## Volume per atom and minimum optical phonon frequency for a set of crystals of space group C2

Listed are 11 crystals of space group C2 together with their volume per atom and minimum optical phonon frequency. The values were calculated in MACE with MACE-MPA-0.

<table>
<tr><th>crystal</th><th>volume per atom (Å³)</th><th>min. optical phonon at Γ (cm⁻¹)</th></tr>
<tr><td>HfSiGe2O8</td><td>18.077</td><td>50.1</td></tr>
<tr><td>ZrPtSi2Ge2</td><td>16.675</td><td>-64.3</td></tr>
<tr><td>SrAg4SnO4</td><td>18.543</td><td>40.6</td></tr>
<tr><td>Co3NiCu4</td><td>11.441</td><td>112.5</td></tr>
<tr><td>ZrPdSi2Ge2</td><td>16.765</td><td>-70.0</td></tr>
<tr><td>LiNbP3HO10</td><td>16.837</td><td>-248.2</td></tr>
<tr><td>AgAuSb3</td><td>25.577</td><td>25.5</td></tr>
<tr><td>Si9Pb</td><td>16.989</td><td>-49.5</td></tr>
<tr><td>Li2TaNbO6</td><td>12.645</td><td>41.1</td></tr>
<tr><td>AuSbP2O7</td><td>14.145</td><td>-30.4</td></tr>
<tr><td>BaLaBiH8</td><td>14.411</td><td>-730.5</td></tr>
</table>

The highest minimum optical phonon frequency in the table belongs to Co3NiCu4 (112.5 cm⁻¹), the lowest to BaLaBiH8 (-730.5 cm⁻¹). No consistent relation between the volume per atom and the minimum optical phonon frequency can be seen in these data. A similar volume per atom does not imply a similar minimum optical phonon frequency: AuSbP2O7 and BaLaBiH8, at 14.145 Å³ and 14.411 Å³, have minimum optical phonon frequency values of -30.4 cm⁻¹ and -730.5 cm⁻¹.

An imaginary phonon frequency is shown in the table as a negative value. Such a frequency indicates that the structure does not represent a stable form.